The minimum direct gaps reported here for 11 crystals of space group P3m1 are calculated values. I obtained them with PBE+D3, as implemented in VASP 6.6.1, and list them in the table. The crystal structures were relaxed beforehand with PBE+D3(BJ). The mean atomic mass is given for reference and comes from the chemical formula, not from any calculation.

| crystal | minimum direct gap (eV) | mean atomic mass (u) |
|---|---|---|
| Ga2In2TeSe3 | 0.18 | 91.70 |
| In4TeSe2S | 0.25 | 97.11 |
| GaTlSeS | 0.25 | 96.28 |
| Ga4Te2SeS | 0.29 | 80.64 |
| Ga2TeSe | 0.32 | 86.50 |
| GaIn3Se4 | 0.35 | 91.26 |
| GaInSeS | 0.69 | 73.89 |
| Ga2SeS | 1.10 | 62.62 |
| Al4Te2SeS | 1.24 | 59.27 |
| SnSeS | 1.24 | 76.58 |
| Ga4SeS3 | 1.33 | 56.76 |

On the whole, the minimum direct gap falls as the mean atomic mass rises: where the mean atomic mass is higher, the minimum direct gap is mostly smaller. I find a departure from this tendency in GaIn3Se4 and Ga4Te2SeS. The mean atomic mass is 91.26 u for GaIn3Se4 and 80.64 u for Ga4Te2SeS, so it is higher for GaIn3Se4, yet the minimum direct gap of GaIn3Se4, 0.35 eV, is larger than the 0.29 eV of Ga4Te2SeS. Averaged over the 8 crystals that contain sulfur, the minimum direct gap is 0.80 eV. For the other crystals the mean is 0.28 eV.